### Point defects in crystals that contain rhenium compared by distance to the site's neighbours and change in volume per atom

For 8 point defects in crystals that contain rhenium, the distance to the site's neighbours and change in volume per atom were calculated with PET-MAD-S 1.6, using UPET 0.3.1, and the results are collected in the following table.

| crystal | crystal structure | defect | mean distance to neighbours (Å) | change in volume (%) |
|---|---|---|---|---|
| Be4GaRe | F-43m | Al-doped, cell of 24 atoms | 2.5865 | −0.282 |
| RuRe | P3m1 | 6.67% Pt | 2.7227 | 0.330 |
| RuRe2B2 | P4/mbm | 12.5% W | 2.6400 | 0.634 |
| ScTaNb2Re2 | Imm2 | 12.5% Zr | 2.7245 | 0.875 |
| NbReSi | P-62m | Ge-doped, cell of 27 atoms | 2.5609 | 1.009 |
| Al6Re | Cmcm | Sn-doped, cell of 28 atoms | 2.9202 | 1.655 |
| AgReO4 | I4_1/a | 12.5% Pb | 2.6081 | 1.829 |
| ReB2 | P6_3/mmc | 25% P | 1.9823 | 12.401 |

Within this set, the largest distance to the site's neighbours belongs to Sn-doped Al6Re (2.9202 Å), while the smallest distance to the site's neighbours is found for ReB2 with 25% P (1.9823 Å). The table offers no clear connection between the distance to the site's neighbours of a crystal and its change in volume per atom.